**Crystals of space group P1 compared by formation energy and longitudinal speed of sound**

Listed here are 9 crystals of space group P1 with their formation energy and longitudinal speed of sound, all calculated at the PET-MAD-S 1.6+D3(BJ) level using UPET.

| crystal | formation energy (eV/atom) | longitudinal speed of sound (km/s) |
|---|---|---|
| Al10GaBN12 | -1.5098 | 10.371 |
| ScAl3B2N6 | -1.4473 | 10.839 |
| Al4GaInN6 | -1.2495 | 8.602 |
| Al2Ga3InN6 | -0.9260 | 7.740 |
| Al4Cu4Te3SeS4 | -0.7079 | 4.880 |
| Zn2Cd4Te5S | -0.5915 | 3.449 |
| AlGa3In2As5P | -0.4367 | 4.732 |
| Ga6In6Sb9AsP2 | -0.2319 | 3.967 |
| GeSnTe3S | -0.1844 | 2.650 |

- At the top end, ScAl3B2N6 reaches a longitudinal speed of sound of 10.839 km/s, and at the bottom end GeSnTe3S has 2.650 km/s.
- Crystals with a higher formation energy tend to have a lower longitudinal speed of sound.
- One exception is ScAl3B2N6, whose formation energy of -1.4473 eV/atom is higher than the -1.5098 eV/atom of Al10GaBN12, whilst its longitudinal speed of sound, 10.839 km/s, is higher than 10.371 km/s.
- Averaged over the 4 crystals that contain nitrogen, the longitudinal speed of sound is 9.388 km/s. For the others it is 3.936 km/s.